### Computed volume per atom and maximum atomic spin moment across crystals that contain oxygen

We calculated the volume per atom and maximum atomic spin moment for 14 crystals that contain oxygen using LDA+U in SIESTA 5.4.2, and the results are gathered in the table. The mean atomic mass column is derived from the formula and is not a computed property.

| crystal | volume per atom (Å³) | max. spin moment of an atom (μB) | mean atomic mass (u) |
|---|---|---|---|
| NiO (rock salt) | 8.834 | 1.72 | 37.35 |
| V2Mn2O7 (C2/m) | 12.198 | 4.45 | 29.43 |
| Ba2MnWO6 (Fm-3m) | 13.323 | 4.49 | 60.94 |
| TiMn2SnO6 (R3) | 11.086 | 4.52 | 37.24 |
| VCrCl2O2 (Pmm2) | 15.581 | 2.94 | 34.31 |
| CrAlCl2O2 (Pmm2) | 14.654 | 2.88 | 30.31 |
| TiNiBr2O2 (Pmm2) | 17.040 | 1.61 | 49.73 |
| Na2FeO3 (Cmc2_1) | 13.325 | 3.20 | 24.97 |
| MnO (R-3m) | 10.521 | 4.45 | 35.47 |
| HfMn2SnO6 (R3) | 11.630 | 4.53 | 50.31 |
| ZrMn2SnO6 (R3) | 11.754 | 4.53 | 41.58 |
| CaMnC2O6 (R-3) | 10.623 | 4.56 | 21.50 |
| MnSnO4 (Cmmm) | 10.592 | 2.95 | 39.61 |
| MgCo2O3 (P3m1) | 11.559 | 2.68 | 31.69 |

In this table the maximum atomic spin moment and the volume per atom show no clear relation to each other. The 8 crystals that contain manganese have a mean volume per atom of 11.466 Å³. The others average 13.499 Å³. Consider TiMn2SnO6 11.086 Å³, ZrMn2SnO6 11.754 Å³, HfMn2SnO6 11.630 Å³. Only one element differs between neighbours, moving down a group, and the volume per atom changes direction along the way. The volume per atom spans a range from 8.834 Å³ for NiO up to 17.040 Å³ for TiNiBr2O2, which mark the smallest and largest values in the set.